Crystals that contain zirconium and their calculated density, band gap, volume per atom and density of states near the Fermi level

For 7 crystals that contain zirconium, the density, band gap, volume per atom and density of states near the Fermi level given here were obtained from SG4 calculations carried out with VASP 6.6.1.

```
crystal     structure  density (g/cm³)  band gap (eV)  volume per atom (Å³)  DOS within 0.2 eV of the Fermi level (states/eV per atom)
Zr3O             R-3c              6.9           0.00                 17.49                                                       0.43
Zr3N             R-3c              6.7           0.00                 17.71                                                       0.81
Zr3C             R-3c              6.4           0.00                 18.45                                                       0.87
ZrTaV2Ge2        P4mm              9.2           0.00                 15.66                                                       0.43
ZrTa3Si3Ge         Pm             10.4           0.00                 15.79                                                       0.52
ZrTi3Si3Ge         Pm              5.2           0.00                 15.51                                                       0.37
ZrHf3Si3Ge         Pm              9.5           0.00                 17.04                                                       0.27
```

- Of all the crystals in the table, ZrTa3Si3Ge shows the highest density (10.4 g/cm³) and ZrTi3Si3Ge the lowest (5.2 g/cm³).
- The density and the density of states near the Fermi level show no clear relation to each other in this table.
- Among the 4 crystals that contain germanium, the density averages 8.6 g/cm³, whereas the others give a mean of 6.7 g/cm³.